The following table gives shear modulus, transverse speed of sound, formation energy and Poisson's ratio for 6 crystals that contain titanium. These are calculated values, obtained with GPAW at the PBEsol level.

```
crystal    structure  shear modulus (GPa)  transverse speed of sound (km/s)  formation energy (eV/atom)  Poisson's ratio
HfTiBr6        Fm-3m                   21                             2.233                       −1.28            0.263
TiAl5Co       P4/mmm                   79                             4.567                       −0.43            0.231
Ba2TiPbO6       P4mm                   76                             3.228                       −2.47            0.248
Ti2AlGa         Cmmm                   72                             3.739                       −0.46            0.260
TiVB2         P4/mmm                  120                             4.998                       −0.38            0.263
TiRu2W        P4/mmm                  113                             3.002                       −0.26            0.322
```

- For formation energy, the extremes are TiRu2W at −0.26 eV/atom and Ba2TiPbO6 at −2.47 eV/atom, the former being the highest and the latter the lowest in the table.
- Crystals whose shear modulus is higher mostly show a higher formation energy as well.
- This does not hold for every pair. Ba2TiPbO6 has the higher shear modulus (76 GPa against 21 GPa for HfTiBr6), yet its formation energy is lower: −2.47 eV/atom against −1.28 eV/atom.